### Minimum direct gaps in crystals of three elements

This table covers 12 crystals of three elements. Its columns give the minimum direct gaps. The numbers come from PBE0@PBE calculations run in GPAW 26.7.0. The crystal structures were relaxed before these calculations. This was done with another method, r2SCAN+D3(BJ). One column is different from the others. The mean atomic mass comes from the formula, not from the calculations.

| crystal | structure | minimum direct gap (eV) | mean atomic mass (u) |
|---|---|---|---|
| WMoS4 | P-6m2 | 2.751 | 68.0 |
| BiSI | Pnma | 3.173 | 122.6 |
| Mg3H4O5 | P-3m1 | 6.785 | 13.1 |
| ZnCd2Cl6 | P-3m1 | 5.760 | 55.9 |
| Sn3Se5S | P31m | 2.422 | 87.0 |
| ZrHf3Se8 | C2/m | 2.077 | 104.9 |
| MoTe4Br | P-1 | 1.853 | 114.4 |
| Hf2Se3S | Pm | 2.220 | 104.3 |
| PHF2 | P2_12_12_1 | 4.964 | 17.5 |
| AlHO2 | Cmc2_1 | 8.174 | 15.0 |
| Pd3P2S8 | P-3m1 | 3.467 | 49.1 |
| ZrGeTe4 | Cmc2_1 | 1.362 | 112.4 |

Which crystal has the largest minimum direct gap? The answer is AlHO2, with 8.174 eV. The smallest minimum direct gap is found for ZrGeTe4, with 1.362 eV. There is a tendency in the table. Crystals with a higher mean atomic mass generally show a smaller minimum direct gap. It holds for most crystals, but not necessarily for all. Take BiSI and ZrHf3Se8 as a counterexample. Their mean atomic mass values are 122.6 u and 104.9 u. Their minimum direct gap values are 3.173 eV and 2.077 eV. So BiSI has the higher mean atomic mass, but its minimum direct gap is larger.